Calculated work function and density of states near the Fermi level for films that contain tungsten

The table below lists the work function and density of states near the Fermi level of 7 films that contain tungsten, all calculated with LDA in SIESTA. The crystal structures used here had previously been relaxed with r2SCAN.

```
crystal,crystal structure,film,work function (eV),DOS within 0.2 eV of the Fermi level (states/eV per atom)
WGe2(101),I4/mmm,15.3 Å,4.94,0.401
VWGe4(110),C2/m,12.2 Å,4.94,0.574
TiW3(100),C2/m,13.4 Å,4.61,0.877
TiWSi2(100),Pmn2_1,4.0 Å,4.58,0.901
TaW2Mo2(100),C2/m,6.5 Å,4.11,0.947
Nb4WMo5(110),P4/mmm,6.8 Å,4.52,1.220
Ti2TaW3(11-20),P3m1,4.5 Å,4.36,1.462
```

Of all entries, Ti2TaW3(11-20) shows the highest density of states near the Fermi level (1.462 states/eV per atom). At the other end stands WGe2(101), with 0.401 states/eV per atom. There is a general tendency for the density of states near the Fermi level to decrease as the work function increases, with some departures from it. The trend does not hold for Nb4WMo5(110) and TaW2Mo2(100). Although the work function of Nb4WMo5(110) is larger (4.52 eV compared with 4.11 eV), its density of states near the Fermi level of 1.220 states/eV per atom is higher than the 0.947 states/eV per atom of TaW2Mo2(100).